Volume per atom and density of crystals of space group Cm that contain arsenic

All 11 crystals of space group Cm that contain arsenic in the table were run with PBE+D3(BJ) in CP2K, and the columns give volume per atom and density.

```
crystal,volume per atom (Å³),density (g/cm³)
As2P5Br3,22.32,4.051
As2P5I3,26.69,4.264
AlIn4As2P3,25.66,4.718
Ga3In2As3P2,24.06,5.007
Ga2In4As3P3,25.30,5.013
AlGa3In2As6,24.78,5.111
AlGa3In2Sb2As4,26.81,5.208
AlIn5As6,27.68,5.252
In4As3P,27.95,5.311
GaIn4Sb3As2,31.42,5.518
In4BSb3As2,28.77,5.686
```

The largest volume per atom in the table belongs to GaIn4Sb3As2 at 31.42 Å³, and the smallest to As2P5Br3 at 22.32 Å³. Mostly, the crystals with a higher density also show a larger volume per atom. An exception shows up with AlGa3In2As6, whose density of 5.111 g/cm³ is higher than that of As2P5I3 (4.264 g/cm³). Its volume per atom, 24.78 Å³, is nonetheless smaller than the 26.69 Å³ of As2P5I3. Density is the mean atomic mass divided by the volume per atom. With mass in u and volume in Å³, multiplying by 1.6605 gives g/cm³. For the 3 entries that contain antimony, the mean volume per atom comes to 29.00 Å³. The remaining crystals average 25.55 Å³.